The table lists 7 crystals that contain oxygen. For each crystal it gives the electronic permittivity, birefringence and minimum optical phonon frequency. All values were calculated with LDA in the unnamed code.

```json
[
  {"crystal": "ZrHfO4", "structure": "P4/mmm", "electronic relative permittivity": 5.6, "birefringence, extraordinary less ordinary index": 0.0000, "min. optical phonon at Γ (cm⁻¹)": -205},
  {"crystal": "BaTiO3", "structure": "P4mm", "electronic relative permittivity": 6.4, "birefringence, extraordinary less ordinary index": -0.1037, "min. optical phonon at Γ (cm⁻¹)": -93},
  {"crystal": "HfSnO4", "structure": "F-43m", "electronic relative permittivity": 2.3, "birefringence, extraordinary less ordinary index": 0.0000, "min. optical phonon at Γ (cm⁻¹)": 15},
  {"crystal": "ScInO3", "structure": "P6_3/mmc", "electronic relative permittivity": 4.7, "birefringence, extraordinary less ordinary index": -0.0232, "min. optical phonon at Γ (cm⁻¹)": 70},
  {"crystal": "LaYO3", "structure": "P-3m1", "electronic relative permittivity": 4.8, "birefringence, extraordinary less ordinary index": -0.0145, "min. optical phonon at Γ (cm⁻¹)": 75},
  {"crystal": "SrBiAsO6", "structure": "P312", "electronic relative permittivity": 4.2, "birefringence, extraordinary less ordinary index": -0.3450, "min. optical phonon at Γ (cm⁻¹)": 105},
  {"crystal": "CdTiO3", "structure": "R-3", "electronic relative permittivity": 5.8, "birefringence, extraordinary less ordinary index": -0.1622, "min. optical phonon at Γ (cm⁻¹)": 117}
]
```

The minimum optical phonon frequency mostly falls as the birefringence grows. A few crystals may break this pattern. LaYO3 and BaTiO3 go against this tendency. LaYO3 has the higher birefringence, -0.0145 against -0.1037. Yet its minimum optical phonon frequency is higher, 75 cm⁻¹ against -93 cm⁻¹.

Read each negative frequency in the table as an imaginary one. Imaginary frequencies indicate that this arrangement of atoms is not stable.